## Crystals of space group I4/mmm: c-axis product of resistivity and mean free path and density

Calculated with PBEsol in VASP, the c-axis product of resistivity and mean free path and density of 17 crystals of space group I4/mmm are set out below.

```
crystal   c-axis product of resistivity and mean free path (×10⁻¹⁶ Ω m²)  density (g/cm³)
AuPt2                                                              7.067           20.773
YAg2B2C                                                           16.765            7.019
RbO2                                                               7.403            3.455
CuPt2                                                              7.874           18.143
Ti2AlPt                                                           12.550            8.693
TaAs2                                                              7.593           11.197
CaAu2Si2                                                          12.567            8.790
Ti3Pd2                                                            17.697            7.596
TaAl3                                                             40.473            6.971
SrPd2Ge2                                                          11.572            7.605
Ti2VC3                                                            11.350            5.330
Al3Ru2                                                            31.256            6.983
InAg3                                                              8.874           10.269
AuPd3                                                              7.647           14.172
ScNi2Si2                                                           6.343            5.348
RbSe2                                                             10.654            4.119
Sc2BC2                                                            10.172            3.582
```

Judged from this table, c-axis product of resistivity and mean free path and density are not related in any obvious manner.